This table holds calculated values, not measured ones: the density of states near the Fermi level, Fermi velocity and volume per atom of 14 crystals of two elements, obtained with LAK in VASP.

| crystal | structure | DOS within 0.2 eV of the Fermi level (states/eV per atom) | mean Fermi velocity (×10⁵ m/s) | volume per atom (Å³) |
|---|---|---|---|---|
| PtSb | zinc blende | 0.701 | 7.944 | 27.799 |
| HfCd | P4/nmm | 0.405 | 5.517 | 22.730 |
| LuAu | CsCl type | 0.462 | 7.967 | 22.252 |
| PdSb | NiAs type | 0.460 | 7.975 | 22.216 |
| NaAs | P4/mmm | 0.259 | 12.684 | 19.700 |
| MgAg | CsCl type | 0.277 | 13.213 | 19.066 |
| MgAu | CsCl type | 0.265 | 13.834 | 18.184 |
| AgW | CsCl type | 1.110 | 4.020 | 17.020 |
| TaRe | P4/nmm | 0.585 | 3.633 | 16.803 |
| FePd3 | Cu3Au type | 0.517 | 4.227 | 15.476 |
| V2Ni | antifluorite | 1.825 | 2.310 | 14.842 |
| NiGe | CsCl type | 0.455 | 7.028 | 13.192 |
| AlCu3 | Pmmm | 0.271 | 10.543 | 12.715 |
| NbN | rock salt | 0.491 | 8.640 | 11.046 |

A higher Fermi velocity usually goes with a lower density of states near the Fermi level here. The tendency does not hold for NbN and HfCd. The Fermi velocity of NbN is 8.640 ×10⁵ m/s and that of HfCd is 5.517 ×10⁵ m/s, but the density of states near the Fermi level of NbN, 0.491 states/eV per atom, is higher than the 0.405 states/eV per atom of HfCd.